## Crystals that contain tellurium: effective electron mass and band gap

We calculated the effective electron mass and band gap of 7 crystals that contain tellurium with PBEsol, using GPAW. The results are collected in the table. Structure relaxation had been done in advance, with HSE06. We did not compute the mean atomic mass. It was obtained from the chemical formula.

```
crystal        structure  electron mass (mₑ)  band gap (eV)  mean atomic mass (u)
SrMnTeO6            P312                0.99          1.185                 40.68
GaBiTeO6            P312                0.45          2.287                 55.81
In6TeSe2S12         I4/m                0.28          1.331                 64.72
In6Te2SeS12         I4/m                0.30          1.368                 67.04
BeTe         zinc blende                0.28          2.952                 68.31
ZnTe         zinc blende                0.08          1.110                 96.49
AuSbTe              C2/c                0.15          0.369                148.78
```

SrMnTeO6 came out with the largest effective electron mass, 0.99 mₑ, while ZnTe had the smallest effective electron mass, 0.08 mₑ. There was a general trend in the table for the mean atomic mass to be lower when the effective electron mass was larger. The trend did not hold for In6Te2SeS12 and In6TeSe2S12: In6Te2SeS12 had the larger effective electron mass (0.30 mₑ, against 0.28 mₑ for In6TeSe2S12), but its mean atomic mass, 67.04 u, was higher than that of In6TeSe2S12, 64.72 u.